A table of sheets that contain oxygen with their layer spacing, work function and band gap

The following table gives the calculated layer spacing, work function and band gap for each of 6 sheets that contain oxygen. All values were obtained with rev-vdW-DF2 in VASP.

```
crystal                           form  layer spacing (Å)  work function (eV)  band gap (eV)
FeH2O2                        2 layers             4.6856                 2.1            0.0
CoH2O2                        3 layers             4.6235                 2.3            0.0
In2O     parallel, In over a deeper In             6.8076                 4.5            0.0
IrO2             turned 180°, O over O             4.6180                 6.7            0.0
CuO2                          2 layers             3.9625                 7.9            0.0
CoO2       parallel, O over a deeper O             4.2391                 7.9            0.0
```

In most cases, the crystals whose work function is larger are those whose layer spacing is smaller. One exception is In2O. Its work function of 4.5 eV exceeds the 2.1 eV of FeH2O2, while its layer spacing, at 6.8076 Å, is larger than that of FeH2O2, at 4.6856 Å. Among these crystals, In2O has the largest layer spacing and CuO2 the smallest.